Calculated maximum shift of a host atom, defect formation energy and maximum gap near the Fermi level of point defects in crystals that contain yttrium

For 14 point defects in crystals that contain yttrium, the table gives the maximum shift of a host atom, defect formation energy and maximum gap near the Fermi level as obtained from PBEsol calculations carried out with VASP.

| crystal | crystal structure | defect | max. shift of a host atom (Å) | defect formation energy (eV) | max. gap near the Fermi level (eV) |
|---|---|---|---|---|---|
| Y3Al2InN6 | P31m | N interstitial, cell of 37 atoms | 0.93 | 1.3 | 0.563 |
| YScAlN3 | P3m1 | Y vacancy, cell of 23 atoms | 0.13 | 7.9 | 0.686 |
| LaYCl6 | P-6 | H interstitial, cell of 25 atoms | 0.09 | 2.6 | 2.186 |
| Y3InN4 | Cmmm | O interstitial, cell of 33 atoms | 0.40 | -0.4 | 0.832 |
| YPtSb | half-Heusler | Pt vacancy, cell of 23 atoms | 0.17 | 1.7 | 0.212 |
| LaYNb2O8 | C2 | Y interstitial, cell of 25 atoms | 0.38 | 2.1 | 2.437 |
| YSc2InN4 | Pmm2 | Ne interstitial, +2% biaxial strain in the (001) plane, cell of 33 atoms | 0.42 | 5.2 | 0.842 |
| YScInN3 | Imm2 | Sc-on-Y antisite, cell of 30 atoms | 0.08 | -0.3 | 1.114 |
| LiYS2 | R-3m | Y interstitial, cell of 29 atoms | 3.38 | -0.9 | 1.510 |
| Y2Sc3N5 | R-3m | Y interstitial, cell of 31 atoms | 0.51 | 7.6 | 0.310 |
| La2LuY3O9 | P3m1 | O vacancy (site 6 of 9), cell of 44 atoms | 0.07 | 6.4 | 2.755 |
| La2LuYO6 | P3m1 | Lu-on-La antisite (site 1 of 2), cell of 30 atoms | 0.29 | -0.2 | 3.705 |
| Y2Si2O7 | C2/m | Y interstitial, cell of 34 atoms | 0.68 | 3.8 | 3.893 |
| LuYTa2O8 | C2 | Lu interstitial, cell of 25 atoms | 0.35 | 3.1 | 2.690 |

The maximum shift of a host atom ranges from 0.07 Å for the O vacancy in La2LuY3O9 to 3.38 Å for the Y interstitial in LiYS2. The defect formation energy does not follow the maximum shift of a host atom in any recognisable way here. The defects considered here are neutral, and their energies refer to atoms exchanged with the pure elements.